ABINIT 10.8.3 calculations with BLYP supplied the density and volume per atom of the 6 crystals of two elements tabulated below. Only the formula is needed for the mean atomic mass, which is therefore not a result of the calculations.

```
crystal  structure  density (g/cm³)  mean atomic mass (u)  volume per atom (Å³)
TiB2        P6/mmm              4.4                 23.16                  8.81
SiC       wurtzite              3.1                 20.05                 10.76
PtMo       WC type             14.8                145.52                 16.29
TiAl3       I4/mmm              3.2                 32.20                 16.48
NbP         I4_1md              6.1                 61.94                 16.82
MoAs2     fluorite              6.7                 81.93                 20.44
```

The density ranges from 3.1 g/cm³ for SiC to 14.8 g/cm³ for PtMo. A higher density goes, on the whole, with a higher mean atomic mass.

Against the trend, TiB2 combines a higher density than TiAl3 (4.4 g/cm³ versus 3.2 g/cm³) with a lower mean atomic mass (23.16 u versus 32.20 u). Although the atoms of TiAl3 are heavier, it is the less dense of the two because they take up more room: 16.48 Å³ per atom against 8.81 Å³ for TiB2. Density is the mean atomic mass divided by the volume per atom, so the larger volume outweighs the extra mass.